Calculated values of maximum shift of a host atom, maximum gap near the Fermi level and outward shift of the neighbours for point defects in crystals that contain rubidium

The table below lists the maximum shift of a host atom, maximum gap near the Fermi level and outward shift of the neighbours of 10 point defects in crystals that contain rubidium, as they were calculated with PBEsol in VASP 6.6.1.

```json
[
  {"crystal": "Rb2Sn2O3", "crystal structure": "R-3m", "defect": "O vacancy, cell of 27 atoms", "max. shift of a host atom (Å)": 0.2, "max. gap near the Fermi level (eV)": 0.354, "mean outward shift of neighbours (Å)": -0.248},
  {"crystal": "Rb4MoS4", "crystal structure": "P-43m", "defect": "S-on-Mo antisite, cell of 36 atoms", "max. shift of a host atom (Å)": 0.9, "max. gap near the Fermi level (eV)": 0.543, "mean outward shift of neighbours (Å)": 0.600},
  {"crystal": "RbKSn2O3", "crystal structure": "R-3m", "defect": "K-on-Rb antisite, +1% biaxial strain in the (0001) plane, cell of 28 atoms", "max. shift of a host atom (Å)": 0.0, "max. gap near the Fermi level (eV)": 1.006, "mean outward shift of neighbours (Å)": -0.029},
  {"crystal": "Rb2KAu3Sb2", "crystal structure": "R-3m", "defect": "Rb-on-K antisite, cell of 32 atoms", "max. shift of a host atom (Å)": 0.0, "max. gap near the Fermi level (eV)": 1.031, "mean outward shift of neighbours (Å)": 0.006},
  {"crystal": "CsRbSnBr6", "crystal structure": "F-43m", "defect": "Rb-on-Cs antisite, cell of 36 atoms", "max. shift of a host atom (Å)": 0.0, "max. gap near the Fermi level (eV)": 2.115, "mean outward shift of neighbours (Å)": -0.025},
  {"crystal": "RbNbO3", "crystal structure": "Amm2", "defect": "Rb vacancy, cell of 29 atoms", "max. shift of a host atom (Å)": 0.1, "max. gap near the Fermi level (eV)": 2.238, "mean outward shift of neighbours (Å)": 0.009},
  {"crystal": "CsRbH2", "crystal structure": "P4/mmm", "defect": "Rb vacancy, cell of 31 atoms", "max. shift of a host atom (Å)": 0.4, "max. gap near the Fermi level (eV)": 2.410, "mean outward shift of neighbours (Å)": 0.156},
  {"crystal": "RbNaH2O2", "crystal structure": "Pm", "defect": "O vacancy (6-fold site), cell of 35 atoms", "max. shift of a host atom (Å)": 1.1, "max. gap near the Fermi level (eV)": 2.410, "mean outward shift of neighbours (Å)": -1.070},
  {"crystal": "CsRbI2", "crystal structure": "P4/mmm", "defect": "Cs-on-Rb antisite, cell of 32 atoms", "max. shift of a host atom (Å)": 0.0, "max. gap near the Fermi level (eV)": 3.492, "mean outward shift of neighbours (Å)": 0.041},
  {"crystal": "Cs2RbI3", "crystal structure": "I4/mmm", "defect": "Rb-on-Cs antisite, cell of 30 atoms", "max. shift of a host atom (Å)": 0.1, "max. gap near the Fermi level (eV)": 3.801, "mean outward shift of neighbours (Å)": -0.088}
]
```

The values of the maximum gap near the Fermi level spanned the range between the O vacancy in Rb2Sn2O3, with 0.354 eV, and the Rb-on-Cs antisite in Cs2RbI3, with 3.801 eV. The maximum shift of a host atom and the maximum gap near the Fermi level did not show any clear connection here. Splitting the table into the 4 crystals that contain caesium and the rest gave mean values of the maximum gap near the Fermi level of 2.955 eV and 1.264 eV, respectively.